Calculated effective electron mass, band gap and maximum zone-centre phonon frequency without LO shift are given for 17 crystals that contain lead. The calculations were done with rVV10 in the unnamed plane-wave code.

| crystal | structure | electron mass (mₑ) | band gap (eV) | max. phonon at Γ, no LO shift (cm⁻¹) |
|---|---|---|---|---|
| ZnPb2F6 | I4/mmm | 0.83 | 3.424 | 475.00 |
| PbH9C3Cl | P2_1/m | 0.70 | 3.316 | 3132.70 |
| PbH9C3I | P2_1/m | 0.66 | 2.759 | 3110.20 |
| TaPb2BiO6 | Pmm2 | 0.53 | 1.236 | 776.50 |
| PbSeO3 | P2_1/m | 0.48 | 2.723 | 724.65 |
| ScPbPCl2 | P-6m2 | 0.41 | 0.749 | 392.62 |
| SnPbCl4 | P4/nmm | 0.36 | 1.794 | 242.55 |
| GePbI2Br2 | P2/m | 0.34 | 1.758 | 150.46 |
| ScPbAsBr2 | P-6m2 | 0.32 | 0.791 | 305.70 |
| SnPb2I6 | P-3m1 | 0.31 | 1.781 | 136.92 |
| ZnPbS2 | P6_3mc | 0.31 | 0.798 | 331.32 |
| ZnPbTe2 | P3m1 | 0.29 | 0.334 | 165.25 |
| ZnPbSe2 | P6_3mc | 0.25 | 0.555 | 218.36 |
| ZnPbTe2 | P6_3mc | 0.20 | 0.415 | 176.88 |
| HgPbS2 | P3m1 | 0.18 | 0.516 | 254.89 |
| Pb2SeS | P4/nmm | 0.14 | 0.360 | 177.47 |
| PbAs2Te2S2 | R-3m | 0.10 | 0.360 | 238.70 |

At the top of the range in effective electron mass stands ZnPb2F6, with 0.83 mₑ. At the bottom stands PbAs2Te2S2, with 0.10 mₑ. When the crystals are compared, a larger band gap is usually matched by a larger effective electron mass. SnPb2I6 is an exception. Its band gap is larger than that of ScPbPCl2 (1.781 eV against 0.749 eV). Yet its effective electron mass, 0.31 mₑ, is smaller than that of ScPbPCl2, 0.41 mₑ. If only the 4 crystals that contain sulfur are taken, the mean effective electron mass is 0.18 mₑ. For the others, the mean is 0.44 mₑ.